**Maximum atomic spin moment and maximum gap near the Fermi level of zinc-doped crystals that contain oxygen**

The table lists maximum atomic spin moment and maximum gap near the Fermi level for 13 zinc-doped crystals that contain oxygen. All values were calculated with HSE06 in VASP. All structures had first been relaxed using r2SCAN.

| crystal | crystal structure | defect | max. spin moment of an atom (μB) | max. gap near the Fermi level (eV) |
|---|---|---|---|---|
| YAl3B4O12 | R32 | Zn-doped, cell of 40 atoms | 0.2 | 6.39 |
| BaAl2O4 | P6_322 | Zn-doped, cell of 42 atoms | 0.2 | 4.89 |
| In2CdO4 | spinel | Zn-doped, cell of 56 atoms | 0.1 | 1.90 |
| LaAlO3 | R-3c | Zn-doped, cell of 70 atoms | 0.1 | 4.93 |
| In2Si2O7 | Fd-3m | Zn-doped, cell of 44 atoms | 0.2 | 3.34 |
| CaLaAlO4 | I4mm | Zn-doped, cell of 35 atoms | 0.2 | 3.76 |
| Al2O3 | Pbcn | Zn-doped, cell of 40 atoms | 0.3 | 6.07 |
| InCuO2 | R-3m | Zn-doped, cell of 28 atoms | 0.2 | 1.21 |
| Al5HO8 | P6_3mc | Zn-doped, cell of 28 atoms | 0.3 | 5.53 |
| MgAl2O4 | spinel | Zn-doped, cell of 56 atoms | 0.1 | 5.68 |
| SnO2 | P4_2/mnm | Zn-doped, cell of 24 atoms | 0.3 | 2.21 |
| HfSiO4 | I4_1/amd | Zn-doped, cell of 48 atoms | 0.3 | 6.08 |
| TiAl2O5 | Cmcm | Zn-doped, cell of 48 atoms | 0.3 | 3.56 |

For Zn-doped YAl3B4O12 the maximum gap near the Fermi level is 6.39 eV, the largest value here. For Zn-doped InCuO2 it is 1.21 eV, the smallest value. Knowing the maximum atomic spin moment of a crystal here says little about its maximum gap near the Fermi level.